**Properties of sheets that contain selenium: effective hole mass and band gap**

This table contains effective hole mass and band gap of 7 sheets that contain selenium, computed at the PBE+D3 level with CP2K. The crystal structures had been relaxed beforehand with PBE+D3(BJ).

```
crystal                form  hole mass (mₑ)  band gap (eV)
GaSe           single layer             3.0            2.0
Ga3InSe4           2 layers             1.8            1.2
In2SeS             2 layers             2.7            1.2
GaIn3Se4           2 layers             2.1            1.1
In6Se5S            2 layers             2.2            1.1
Sb2Se3         single layer             0.6            0.8
Bi2Sb2Te2Se3S      2 layers             0.8            0.6
```

Crystals with a larger effective hole mass mostly have a larger band gap as well. Not all crystals follow this pattern. For In6Se5S, the effective hole mass is 2.2 mₑ and thus larger than the 1.8 mₑ of Ga3InSe4, while the band gap of In6Se5S (1.1 eV) is smaller than that of Ga3InSe4 (1.2 eV).